Calculated Poisson's ratio, bulk modulus, mean nearest-neighbour distance and Debye temperature of crystals that contain arsenic

Table below has 19 crystals that contain arsenic. Columns: Poisson's ratio, bulk modulus, mean nearest-neighbour distance and Debye temperature. All values calculated with PET-OMAD-S in UPET 0.3.1.

| crystal | structure | Poisson's ratio | bulk modulus (GPa) | mean nearest-neighbour distance (Å) | elastic Debye temperature (K) |
|---|---|---|---|---|---|
| InPt2As | Pmn2_1 | 0.386 | 144.06 | 2.5705 | 209.0 |
| Ga3In3As2N4 | P3m1 | 0.322 | 104.02 | 2.1690 | 338.1 |
| GaIn2AsN2 | Imm2 | 0.327 | 101.27 | 2.1642 | 321.0 |
| GaIn3AsN3 | Cm | 0.327 | 98.10 | 2.1433 | 315.6 |
| Al3AsPN | P3m1 | 0.323 | 90.70 | 2.1576 | 434.8 |
| Al2BAs2P | Imm2 | 0.259 | 87.78 | 2.1855 | 464.2 |
| Al4AsP3 | I-42m | 0.278 | 78.53 | 2.3789 | 465.4 |
| Al8AsP7 | Cm | 0.286 | 72.48 | 2.3201 | 458.4 |
| Al4SbAsP2 | Cm | 0.279 | 68.91 | 2.4167 | 384.1 |
| GaAl3As4 | R3m | 0.269 | 66.50 | 2.4564 | 347.9 |
| Sn4SbAs3 | Pm-3m | 0.312 | 64.63 | 2.9071 | 229.2 |
| Al5In3Sb2As2P4 | Cm | 0.292 | 62.74 | 2.4554 | 307.4 |
| Zn4SiPb3As8 | C2 | 0.311 | 54.89 | 2.4533 | 221.6 |
| Al3Sb2As | P3m1 | 0.274 | 54.23 | 2.5618 | 296.0 |
| AlIn2SbAs2 | Imm2 | 0.290 | 52.53 | 2.5975 | 243.2 |
| Al2InBiAs2 | P3m1 | 0.332 | 51.84 | 2.5589 | 211.8 |
| MgCdAsCl | P-6m2 | 0.356 | 49.41 | 2.6213 | 224.4 |
| In3SbAs2 | Imm2 | 0.296 | 48.12 | 2.6661 | 214.1 |
| Li2Mg2BiAs | P-4m2 | 0.210 | 37.79 | 2.7488 | 294.1 |

Largest value of mean nearest-neighbour distance is for Sn4SbAs3 (2.9071 Å). Smallest is for GaIn3AsN3 (2.1433 Å). As mean nearest-neighbour distance goes up, bulk modulus mostly goes down. A few rows do not fit. InPt2As and Al8AsP7 go against this. Mean nearest-neighbour distance: 2.5705 Å for InPt2As, 2.3201 Å for Al8AsP7. Bulk modulus: 144.06 GPa for InPt2As, 72.48 GPa for Al8AsP7. So InPt2As has the larger mean nearest-neighbour distance but the higher bulk modulus. Sn4SbAs3 and Al2InBiAs2 are another exception. Sn4SbAs3 has the larger mean nearest-neighbour distance (2.9071 Å against 2.5589 Å), but its bulk modulus is higher (64.63 GPa against 51.84 GPa).